This table holds calculated minimum optical phonon frequency, Poisson's ratio, formation energy and transverse speed of sound for 8 crystals of space group Pm that contain tin. The calculations were done in MACE 0.3.16 at the MACE-MPA-0 level.

| crystal | min. optical phonon at Γ (cm⁻¹) | Poisson's ratio | formation energy (eV/atom) | transverse speed of sound (km/s) |
|---|---|---|---|---|
| Ni3Au3Sn2 | 27 | 0.415 | −0.0369 | 1.3 |
| NiAg11Sn3Sb | 33 | 0.383 | 0.0100 | 1.4 |
| NiCu3Ag2Sn2 | 52 | 0.380 | 0.0355 | 1.6 |
| Cu5AgSn2 | 46 | 0.371 | 0.0339 | 1.7 |
| Mn3Ni3Sn2 | 64 | 0.308 | −0.0770 | 2.3 |
| HfSi2SnO8 | 109 | 0.268 | −2.6230 | 4.3 |
| ZrSi2SnO8 | 120 | 0.278 | −2.5581 | 4.6 |
| TiSi2SnO8 | 118 | 0.252 | −2.5351 | 5.2 |

In most cases, the crystals with a higher formation energy are also those with a higher Poisson's ratio. The tendency does not hold for NiCu3Ag2Sn2 and Ni3Au3Sn2. With 0.0355 eV/atom against −0.0369 eV/atom, NiCu3Ag2Sn2 has the higher formation energy, but with 0.380 against 0.415, its Poisson's ratio is lower. The 3 crystals that contain oxygen have a mean formation energy of −2.5721 eV/atom. For the others, the mean is −0.0069 eV/atom.